## Calculated elastic constant C33, shear modulus and minimum optical phonon frequency for crystals that contain cobalt

What follows is a table of 11 crystals that contain cobalt. The elastic constant C33, shear modulus and minimum optical phonon frequency in it were calculated at the EAM level with LAMMPS.

```
crystal       structure  C33 (GPa)  shear modulus (GPa)  min. optical phonon at Γ (cm⁻¹)
CoCu5Ag2           P3m1     212.80                   28                             29.1
Co9Cu5             P3m1     289.49                   62                             27.0
Al7Co2Ni2Cu4       P3m1     129.56                   23                             43.0
Co5Ni2Pt3        P4/mmm     212.90                   61                             47.4
Fe2Co3Ni3          R-3m     307.99                   37                            114.0
AlCo2Cu            P3m1     188.86                   37                             78.4
CoCu2Ag          P4/mmm     160.06                   38                             86.8
FeCo3Ni3Pd        P-4m2     193.42                   59                            126.5
Fe2Co3Ni           P3m1     280.65                   49                             56.9
Co3Ni3Pt            R3m     298.93                   63                             45.9
CoNi2Pt             R3m     290.66                   61                             67.7
```

In this set, FeCo3Ni3Pd has the highest minimum optical phonon frequency, 126.5 cm⁻¹, and Co9Cu5 the lowest, 27.0 cm⁻¹. For these crystals, knowing the minimum optical phonon frequency doesn't tell you much about the shear modulus.